For 15 crystals that contain lead, we calculated band gaps with HSE03 as implemented in the unnamed code, and the results are collected below. Before these calculations, the crystal structures were relaxed with a different method, r2SCAN. The formula alone gives the mean atomic mass, so that column does not depend on the calculations.

| crystal | band gap (eV) | mean atomic mass (u) |
|---|---|---|
| BaZr2PbO6 (P4/mmm) | 4.38 | 62.30 |
| HfPbO3 (cubic perovskite) | 3.31 | 86.74 |
| Si2Ge4SnPb (I-4) | 0.34 | 84.07 |
| Cd2Pb2Te3Se (Pmmm) | 0.00 | 137.62 |
| Hf2Pb3O7 (I4/mmm) | 2.86 | 90.88 |
| LaTiAlPbO6 (F-43m) | 3.60 | 51.70 |
| LaHfAlPbO6 (F-43m) | 4.50 | 64.76 |
| LaAlSnPbO6 (F-43m) | 4.73 | 58.78 |
| Ti2Pb3O7 (I4/mmm) | 2.44 | 69.11 |
| Sn2Pb2Te3Se (Pmmm) | 0.00 | 139.20 |
| V2Pb3O7 (I4/mmm) | 0.00 | 69.62 |
| Mo2Pb3O7 (I4/mmm) | 0.00 | 77.12 |
| LaZrAlPbO6 (F-43m) | 4.41 | 56.03 |
| BaTi2PbO6 (P4/mmm) | 2.90 | 53.63 |
| Zr2Pb3O7 (I4/mmm) | 2.87 | 76.34 |

In the series LaTiAlPbO6 3.60 eV, LaZrAlPbO6 4.41 eV, LaHfAlPbO6 4.50 eV, only one element changes, moving down its group, and the band gap rises at every step. The band gap and the mean atomic mass tend to move in opposite directions: where the band gap is larger, the mean atomic mass is mostly lower. The tendency does not hold for Hf2Pb3O7 compared with V2Pb3O7. Although the band gap of Hf2Pb3O7 is larger, at 2.86 eV against 0.00 eV, its mean atomic mass of 90.88 u is higher than the 69.62 u of V2Pb3O7. Compare Hf2Pb3O7 and BaTi2PbO6: almost equal in band gap (2.86 eV against 2.90 eV), but well apart in mean atomic mass (90.88 u against 53.63 u). Among the crystals that contain oxygen, 12 in number, the mean band gap is 3.00 eV. For the other crystals it is 0.11 eV.